A table of formation energy and volume per atom for crystals that contain germanium

Below are the formation energy and volume per atom of 7 crystals that contain germanium. They come from PET-OMat-S calculations in UPET. The column for mean atomic mass is derived from the formula rather than calculated.

| crystal | structure | mean atomic mass (u) | formation energy (eV/atom) | volume per atom (Å³) |
|---|---|---|---|---|
| Si2GeSnC2 | Imm2 | 45 | 0.231 | 15.407 |
| InNi2Au2Pd2Ge | P3m1 | 114 | 0.058 | 16.078 |
| Zn3Ge | I4/mmm | 67 | 0.123 | 16.354 |
| LaPd2Ge3 | P6/mmm | 95 | −0.596 | 19.368 |
| GaGeSbSe4 | I-4m2 | 83 | −0.180 | 25.268 |
| Zn2Ge2Sb3P | C2 | 84 | −0.037 | 27.045 |
| GeSn3Te4 | Pm-3m | 117 | −0.223 | 31.536 |

Volume per atom and formation energy mostly run in opposite directions. A larger volume per atom usually comes with a lower formation energy. Compare Zn2Ge2Sb3P with LaPd2Ge3. The volume per atom of Zn2Ge2Sb3P is larger, at 27.045 Å³ against 19.368 Å³. But its formation energy is higher, at −0.037 eV/atom against −0.596 eV/atom.